### Crystals of space group I4/m that contain tungsten: band gaps

Below are 6 crystals of space group I4/m that contain tungsten with their band gaps, calculated with PBE using GPAW 26.7.0. The mean atomic mass is not a calculated result. It follows from the formula.

\begin{tabular}{lrr}
\hline
crystal & band gap (eV) & mean atomic mass (u) \\
\hline
Sr2PtWO6 & 0.672 & 65.02 \\
Sr2NiWO6 & 1.046 & 51.38 \\
Al4W & 0.000 & 58.35 \\
Ta4WC5 & 0.000 & 96.77 \\
WTeO6 & 0.966 & 50.93 \\
Ni4W & 0.000 & 83.72 \\
\hline
\end{tabular}

The mean band gap is 0.895 eV among the 3 crystals that contain oxygen and 0.000 eV among the others. Where the band gap is larger, the mean atomic mass is usually lower. Compare Sr2PtWO6 and Al4W. The band gap is 0.672 eV for Sr2PtWO6 and 0.000 eV for Al4W, so Sr2PtWO6 has the larger band gap. Still, its mean atomic mass of 65.02 u is higher than the 58.35 u of Al4W.